**Calculated ionisation energy, electron affinity and minimum direct gap of films that contain oxygen**

This table collects the calculated ionisation energy, electron affinity and minimum direct gap of 7 films that contain oxygen. GPAW 26.7.0 serves for all calculations, which use HSE06@PBE. All calculations use structures that we first relax with r2SCAN.

```
crystal        crystal structure    film  ionisation energy (eV)  electron affinity (eV)  minimum direct gap (eV)
SnO2(110)                 rutile  10.1 Å                     8.5                     6.3                     2.33
HfSiO4(010)                 Cmmm  13.1 Å                     8.5                     4.9                     3.58
ZnO(10-10)              wurtzite   5.7 Å                     7.3                     4.3                     2.99
Ta2O5(010)                  Cmmm  19.5 Å                     6.8                     4.0                     3.85
Al2Ge2O7(001)               C2/c  13.7 Å                     9.2                     3.8                     5.39
LuInO3(10-11)                R-3   9.2 Å                     6.4                     3.1                     3.40
YNbO4(010)                  Imm2   6.6 Å                     7.9                     2.3                     5.61
```

- The minimum direct gap and the electron affinity run in opposite directions: where the minimum direct gap is larger, the electron affinity is usually smaller.
- Ta2O5(010) and LuInO3(10-11) illustrate a departure: the minimum direct gap is 3.85 eV for Ta2O5(010) and 3.40 eV for LuInO3(10-11), but the electron affinity of Ta2O5(010) (4.0 eV) is larger than that of LuInO3(10-11) (3.1 eV).
- The minimum direct gap ranges from 2.33 eV for SnO2(110) to 5.61 eV for YNbO4(010).